### Computed effective electron mass and minimum direct gap for a set of crystals of space group R-3m that contain oxygen

In the table, 13 crystals of space group R-3m that contain oxygen are listed together with their effective electron mass and minimum direct gap, obtained from PBE calculations performed in CP2K. The mean atomic mass listed for each crystal is fixed by its formula rather than computed.

| crystal | electron mass (mₑ) | minimum direct gap (eV) | mean atomic mass (u) |
|---|---|---|---|
| CuScO2 | 0.70 | 2.123 | 35.1 |
| KLi6BiO6 | 0.49 | 1.364 | 27.6 |
| LiAg3O2 | 2.32 | 0.816 | 60.4 |
| Ba2HgB2O6 | 0.39 | 1.423 | 53.9 |
| Li3InO2 | 0.63 | 1.289 | 27.9 |
| ZrTiO4 | 1.00 | 1.808 | 33.8 |
| ScAgO2 | 0.56 | 2.985 | 46.2 |
| Zr3HfO8 | 0.90 | 3.744 | 48.3 |
| LuAgO2 | 0.47 | 2.673 | 78.7 |
| K2Al2SO3 | 0.41 | 2.890 | 26.5 |
| CsLi6BiO6 | 0.42 | 1.317 | 34.3 |
| SrZr2Nb2Pb2O12 | 0.54 | 2.090 | 55.9 |
| Ba2TeO | 0.43 | 1.554 | 104.6 |

The smallest effective electron mass was calculated for Ba2HgB2O6, 0.39 mₑ, whereas LiAg3O2 reaches the largest effective electron mass in the set, 2.32 mₑ. For the crystals listed here, the mean atomic mass and the effective electron mass appear to be unrelated. The mean effective electron mass is 1.12 mₑ among the 3 crystals that contain silver and 0.59 mₑ among those that do not.